This table covers 11 crystals of space group Imm2. Their band gap and volume per atom come from PBE calculations run in VASP 6.6.1. With PBE, calculated band gaps tend to be smaller than measured.

```
crystal      band gap (eV)  volume per atom (Å³)
Pb3TeSe2              0.62                  32.4
Zn5Ag2SiTe8           0.04                  30.6
SrCl2                 5.23                  29.1
Si5Ge                 0.59                  20.9
GaAs                  0.00                  19.4
PbF2                  4.36                  18.0
SiO2                  5.52                  16.6
CeO2                  1.85                  13.6
Mg8O7                 2.24                  10.7
CaH5                  0.00                   9.3
YbH3                  0.00                   8.2
```

In this table, the band gap and the volume per atom show no clear relation. The largest volume per atom in the table belongs to Pb3TeSe2, at 32.4 Å³, and the smallest to YbH3, at 8.2 Å³.